**Computed band gap on the k-point mesh and maximum atomic spin moment for crystals that contain manganese**

Calculations with r2SCAN in VASP 6.6.1 have now been completed for 15 crystals that contain manganese, and the table presents the resulting band gap on the k-point mesh and maximum atomic spin moment. All calculations start from structures that had previously been relaxed with PBE+U. Zero stands for any gap under 0.1 eV.

```
crystal	structure	gap on the k-point mesh (eV)	max. spin moment of an atom (μB)
Cs3Mn2ZnF9	P6_3/mmc	3.4	4.61
LiMnBiF6	P321	3.3	4.63
Sr2TiMnO6	Fm-3m	1.9	2.77
Ca2MgMn2O7	I4/mmm	1.1	2.71
TiMnCo2F10	P2_1/c	0.9	4.57
Rb2MnSn2O6	C222_1	0.8	4.46
CaMnNiO4	Pmmn	0.4	2.88
LuMn3Fe4O12	Immm	0.3	4.06
Cs3MnCo2F9	P6_3/mmc	0.0	4.60
Mn3TlO4	Fm-3m	0.0	4.02
MnSeO5	C2/c	0.0	3.16
SrMnCuF6	P-31c	0.0	4.52
CaMn3Pt4O12	Immm	0.0	4.28
MnHg4O5	P3m1	0.0	4.44
Mn4FeNiO8	P1	0.0	4.32
```

For the 5 entries that contain fluorine, the mean band gap on the k-point mesh amounts to 1.5 eV, as against 0.5 eV for the remainder. The values of band gap on the k-point mesh and maximum atomic spin moment do not appear to be related in any systematic way here.

These calculations leave open whether all of the crystals can actually be made, and some of them have so far existed only on paper.